Table of mean nearest-neighbour distance and maximum atomic spin moment for crystals that contain barium

We calculated the mean nearest-neighbour distance and maximum atomic spin moment of 11 crystals that contain barium with PBEsol. The calculations were run in VASP 6.6.1, and the results are collected in the table below. The calculations say nothing about whether each of these crystals can actually be made, and some of them exist only on paper.

| crystal | structure | mean nearest-neighbour distance (Å) | max. spin moment of an atom (μB) |
|---|---|---|---|
| Ba2LaRuO6 | R-3 | 2.1563 | 1.952 |
| Ba2Ca2Mn3HgO8 | P4/mmm | 2.1328 | 3.209 |
| Ba2SrRuO6 | R-3 | 2.1154 | 1.238 |
| BaNiSe2 | R-3m | 2.7571 | 1.111 |
| BaMnSbF | P4/nmm | 2.6412 | 3.419 |
| Ba2ScRuO6 | Fm-3m | 2.1542 | 1.707 |
| Ba3Sr3V2N6 | P-6 | 2.1740 | 0.312 |
| Ba2CoB6O12 | R-3 | 1.5209 | 2.606 |
| Ba3Ru2SnO9 | P-3m1 | 2.1760 | 1.268 |
| Ba3Fe2SeO5 | P4/mmm | 2.2898 | 3.228 |
| BaLaFe2O6 | Fm-3m | 2.0874 | 2.715 |

Of the crystals listed, BaNiSe2 has the largest mean nearest-neighbour distance, at 2.7571 Å, and Ba2CoB6O12 has the smallest mean nearest-neighbour distance, at 1.5209 Å. Knowing the maximum atomic spin moment of a crystal here tells one little about its mean nearest-neighbour distance.